Using UPET with PET-MAD-S 1.6, the defect formation energy and outward shift of the neighbours were calculated for 14 point defects in crystals that contain carbon, and the results are gathered in the table.

| crystal | crystal structure | defect | defect formation energy (eV) | mean outward shift of neighbours (Å) |
|---|---|---|---|---|
| ZrHfC2 | Pmmn | C vacancy (next to 4 Hf and 2 Zr), cell of 31 atoms | 1.229 | 0.11 |
| LaYNi2C4 | Pmm2 | La-on-Y antisite, cell of 32 atoms | 0.101 | 0.08 |
| Nb2AlC | P6_3/mmc | Al vacancy, cell of 31 atoms | 3.138 | -0.01 |
| Hf3NbC4 | R-3m | Hf vacancy (site 2 of 2), cell of 31 atoms | 8.978 | 0.06 |
| W2C | P-31m | C vacancy (site 2 of 2), cell of 26 atoms | 0.635 | -0.06 |
| Ge7C | P3m1 | C vacancy, cell of 31 atoms | -1.359 | -0.22 |
| Si4GeC2 | R3m | Si vacancy (site 4 of 8), cell of 41 atoms | -0.194 | 0.05 |
| HfTaC2 | P-6m2 | C vacancy (next to 2 Hf and 3 Ta), cell of 31 atoms | 2.692 | 0.03 |
| ZrTa2C3 | P-3m1 | Zr vacancy, cell of 23 atoms | 6.248 | 0.03 |
| Ca2Y2As2C | P-6m2 | Ca-on-Y antisite (3-fold site), cell of 28 atoms | 1.276 | 0.11 |
| Zr3HfC4 | Pm-3m | C vacancy (next to 2 Hf and 4 Zr), cell of 31 atoms | 1.163 | 0.11 |
| Si4GeC | Imm2 | Si vacancy (site 1 of 4), cell of 29 atoms | 1.500 | -0.37 |
| TaC | I4/mmm | C vacancy, −1.6% biaxial strain in the (001) plane, cell of 31 atoms | 0.495 | 0.00 |
| Ta3NbC4 | P-6m2 | Ta vacancy (site 2 of 2), cell of 31 atoms | 4.873 | 0.06 |

No obvious connection between the outward shift of the neighbours and the defect formation energy emerges from these values.

Here the defects carry no charge, and their energies assume that atoms are exchanged with the pure elements.